# Films with (010) faces: density of states near the Fermi level and work function

Here we give calculated density of states near the Fermi level and work function for 10 films with (010) faces. All values come from PBE runs in CP2K. Structural relaxation was done separately, with PBEsol.

| crystal | crystal structure | film | DOS within 0.2 eV of the Fermi level (states/eV per atom) | work function (eV) |
|---|---|---|---|---|
| RuWO4(010) | Cmmm | 10.2 Å | 0.43 | 5.296 |
| Ta3CN2(010) | Amm2 | 13.5 Å | 0.35 | 4.678 |
| HfTiSi4(010) | Amm2 | 3.6 Å | 1.11 | 4.666 |
| CuAuSn2(010) | Imm2 | 10.5 Å | 0.52 | 4.503 |
| CaZrCo4Si4(010) | C2/m | 5.7 Å | 0.76 | 4.176 |
| ZrRuP(010) | Pnma | 7.7 Å | 0.70 | 4.135 |
| TiSiGe(010) | P2_1/c | 9.8 Å | 0.61 | 3.866 |
| Ta4WC5(010) | Immm | 6.6 Å | 0.44 | 3.631 |
| ZrSi(010) | Cmcm | 9.9 Å | 0.91 | 3.265 |
| Hf2Ti2NbN5(010) | Imm2 | 6.6 Å | 0.42 | 2.599 |

Of all entries, HfTiSi4(010) has the highest density of states near the Fermi level, at 1.11 states/eV per atom, and Ta3CN2(010) the lowest, at 0.35 states/eV per atom. For these crystals, knowing the work function says little about the density of states near the Fermi level.

Taken as a group, the 4 crystals that contain silicon have a mean density of states near the Fermi level of 0.85 states/eV per atom, while the others have one of 0.48 states/eV per atom. Ta3CN2(010) and HfTiSi4(010) have nearly the same work function (4.678 eV and 4.666 eV) but clearly different densities of states near the Fermi level (0.35 states/eV per atom and 1.11 states/eV per atom).